Results for point defects in crystals that contain silicon: distance to the site's neighbours and change in volume per atom

This table holds calculated distance to the site's neighbours and change in volume per atom for 9 point defects in crystals that contain silicon, obtained with optB88-vdW in SIESTA 5.4.2.

| crystal | crystal structure | defect | mean distance to neighbours (Å) | change in volume (%) |
|---|---|---|---|---|
| SiGe | R3m | 25% C | 2.21 | -13.22 |
| SiGe2Sn | R3m | 25% B | 2.25 | -5.25 |
| TaSiC2 | P3m1 | 25% B | 1.80 | -3.87 |
| CdSiP2 | I-42d | Fe-doped, cell of 40 atoms | 2.37 | -1.39 |
| Zr3SiO8 | Cmmm | Nb-doped, cell of 24 atoms | 2.09 | -0.85 |
| SiO2 | C2/c | Ge-doped, cell of 24 atoms | 1.76 | 1.88 |
| CoNi3Si8 | Cmmm | Ag-doped, cell of 24 atoms | 2.56 | 4.98 |
| SiGe3O8 | Cmmm | Bi-doped, cell of 24 atoms | 2.17 | 8.40 |
| Si6GeC5 | P31m | 16.7% Bi | 2.47 | 12.23 |

Of all entries, the distance to the site's neighbours was largest for Ag-doped CoNi3Si8 (2.56 Å) and smallest for Ge-doped SiO2 (1.76 Å). No clear relation between distance to the site's neighbours and change in volume per atom showed up in this table. The mean distance to the site's neighbours was 2.01 Å for the 3 crystals that contain oxygen, against 2.28 Å for the rest.